The following table gives the volume per atom and minimum direct gap of 9 crystals of three elements. The values are results of WC calculations carried out in SIESTA 5.4.2.

| crystal | structure | volume per atom (Å³) | minimum direct gap (eV) |
|---|---|---|---|
| MgSiO3 | Cmcm | 8.26 | 4.8 |
| ZrGeO4 | Cmmm | 11.24 | 1.2 |
| TiSiC2 | P3m1 | 11.68 | 1.1 |
| CaHfO3 | cubic perovskite | 13.46 | 3.9 |
| PbSb2O6 | P-31m | 15.11 | 2.2 |
| GaCuSe2 | I-42d | 22.15 | 0.2 |
| VCu3Te4 | P-43m | 24.23 | 0.9 |
| Al2SbP | P3m1 | 24.90 | 0.3 |
| HgZnTe2 | R3m | 30.81 | 0.3 |

Of the crystals in the table, MgSiO3 has the largest minimum direct gap, at 4.8 eV, and GaCuSe2 the smallest, at 0.2 eV. On the whole, the minimum direct gap is smaller where the volume per atom is larger.

An exception is CaHfO3: its volume per atom is larger than that of ZrGeO4 (13.46 Å³ against 11.24 Å³), yet its minimum direct gap is larger (3.9 eV against 1.2 eV). PbSb2O6 and TiSiC2 likewise depart from the tendency. With 15.11 Å³ against 11.68 Å³, PbSb2O6 has the larger volume per atom, but its minimum direct gap (2.2 eV) is larger than that of TiSiC2 (1.1 eV). Dividing the table by whether the crystals contain oxygen gives a mean minimum direct gap of 3.0 eV for the 4 that do and 0.6 eV for those that do not.